## Shear modulus, elastic constant C12 and lattice parameter a of crystals of space group P-42m that contain sulfur

The table lists shear modulus, elastic constant C12 and lattice parameter a for 6 crystals of space group P-42m that contain sulfur, calculated with PBE in the unnamed plane-wave code.

```json
[
  {"crystal": "Li6WSiS8", "shear modulus (GPa)": 4.5, "C12 (GPa)": 3.0, "a (Å)": 6.06},
  {"crystal": "Ga2HgS4", "shear modulus (GPa)": 22.0, "C12 (GPa)": 44.5, "a (Å)": 5.28},
  {"crystal": "Li6WGeS8", "shear modulus (GPa)": 4.4, "C12 (GPa)": 2.9, "a (Å)": 6.07},
  {"crystal": "Sc2HgS4", "shear modulus (GPa)": 10.3, "C12 (GPa)": 26.6, "a (Å)": 5.76},
  {"crystal": "Li6WSnS8", "shear modulus (GPa)": 4.4, "C12 (GPa)": 2.5, "a (Å)": 6.11},
  {"crystal": "In2HgS4", "shear modulus (GPa)": 16.5, "C12 (GPa)": 30.8, "a (Å)": 5.65}
]
```

Of the crystals listed, 3 contain tungsten. Their mean shear modulus is 4.4 GPa, against 16.3 GPa for the others. Crystals with a higher elastic constant C12 mostly have a higher shear modulus as well.